Net spin moment per atom and density of states near the Fermi level for a set of crystals that contain palladium

We report the net spin moment per atom and density of states near the Fermi level of 10 crystals that contain palladium, calculated at the LDA level with FLEUR. Before the calculations, the structures were relaxed using PBEsol.

| crystal | structure | net moment per atom (μB) | DOS within 0.2 eV of the Fermi level (states/eV per atom) |
|---|---|---|---|
| NiPd2Rh | Pmm2 | 0.222 | 1.920 |
| CoPdPtRu | Pmmm | 0.468 | 1.598 |
| CoPd5 | C2/m | 0.591 | 1.393 |
| Co2Ni2Pd | R-3m | 0.982 | 1.253 |
| MnFePd3Pt3 | Amm2 | 1.058 | 0.838 |
| CoPd | CsCl type | 1.090 | 1.696 |
| Co2Pd | CdI2 type | 1.204 | 0.878 |
| Fe3Pd4Pt | P4/mmm | 1.316 | 0.907 |
| Fe2Co5Pd3 | P3m1 | 1.338 | 1.361 |
| Fe2CoPd2 | I4mm | 1.538 | 0.819 |

In this set, the density of states near the Fermi level spans 0.819 states/eV per atom (Fe2CoPd2) to 1.920 states/eV per atom (NiPd2Rh). As a general tendency, the net spin moment per atom is smaller in crystals whose density of states near the Fermi level is higher.

An exception appears for Fe2Co5Pd3 and MnFePd3Pt3, where Fe2Co5Pd3 has the higher density of states near the Fermi level (1.361 states/eV per atom against 0.838 states/eV per atom) but a larger net spin moment per atom (1.338 μB against 1.058 μB). For the 4 crystals that contain iron, the density of states near the Fermi level averages 0.981 states/eV per atom. The other crystals average 1.456 states/eV per atom.